The table lists the calculated density and volume per atom of 11 crystals of space group P-3m1, obtained with PBE in VASP 6.6.1. Mean atomic masses are taken from the formulas, not from the calculations.

\begin{tabular}{lrrr}
\hline
crystal & density (g/cm³) & volume per atom (Å³) & mean atomic mass (u) \\
\hline
ZrRu2N3 & 8.305 & 11.177 & 55.90 \\
Co2NiPt3 & 15.522 & 13.583 & 126.97 \\
Ni2Bi3 & 10.646 & 23.219 & 148.87 \\
CdSn2Te3 & 6.440 & 31.484 & 122.10 \\
InTe2 & 6.586 & 31.098 & 123.34 \\
NiRu5 & 11.666 & 13.381 & 94.01 \\
Al2Mo4CO & 7.341 & 13.169 & 58.22 \\
Zn2CdSb2 & 6.491 & 24.902 & 97.34 \\
CoNi7Si4 & 7.347 & 10.964 & 48.51 \\
ZrNb5N6 & 8.055 & 10.992 & 53.32 \\
TiAl3Ir2 & 9.351 & 15.191 & 85.54 \\
\hline
\end{tabular}

The crystals with a higher mean atomic mass mostly also have a larger volume per atom. Against this tendency, Co2NiPt3 has a higher mean atomic mass than Zn2CdSb2 (126.97 u and 97.34 u) and still a smaller volume per atom (13.583 Å³ and 24.902 Å³). Of all entries, CdSn2Te3 has the largest volume per atom and CoNi7Si4 the smallest volume per atom, with 31.484 Å³ and 10.964 Å³.